Mean nearest-neighbour distance and work function of films with (110) faces

For 10 films with (110) faces, we calculated the mean nearest-neighbour distance and work function with PBEsol in Quantum ESPRESSO, and the results are collected in the table below.

```
crystal	crystal structure	film	mean nearest-neighbour distance (Å)	work function (eV)
ZrN(110)	rock salt	9.7 Å	2.2000	2.788
MnPd(110)	CsCl type	8.7 Å	2.6183	4.607
Fe2CoNi(110)	P4/mmm	6.1 Å	2.3775	4.952
HfTa2C3(110)	I4/mmm	6.7 Å	2.1663	3.341
FeCoPt2(110)	–	8 Å, Co at the surface	2.5395	5.090
NbP(110)	I4_1md	5.9 Å	2.4514	3.888
Au(110)	bcc	4.6 Å	2.8026	5.469
LaO(110)	rock salt	7.2 Å	2.4354	2.575
FeRh(110)	CsCl type	10.5 Å	2.5336	4.960
TiCo(110)	CsCl type	4.1 Å	2.3582	4.145
```

A larger work function is, for most entries, accompanied by a larger mean nearest-neighbour distance. Exceptions do occur. Fe2CoNi(110) has a larger work function than NbP(110) (4.952 eV against 3.888 eV), yet its mean nearest-neighbour distance is smaller (2.3775 Å against 2.4514 Å). Nor does the tendency hold for HfTa2C3(110) and LaO(110). Here the work function of HfTa2C3(110), 3.341 eV, is larger than the 2.575 eV of LaO(110), but the corresponding mean nearest-neighbour distance values are 2.1663 Å and 2.4354 Å, so the mean nearest-neighbour distance of HfTa2C3(110) is smaller. Au(110) shows the largest work function in the set, 5.469 eV, and LaO(110) the smallest, 2.575 eV.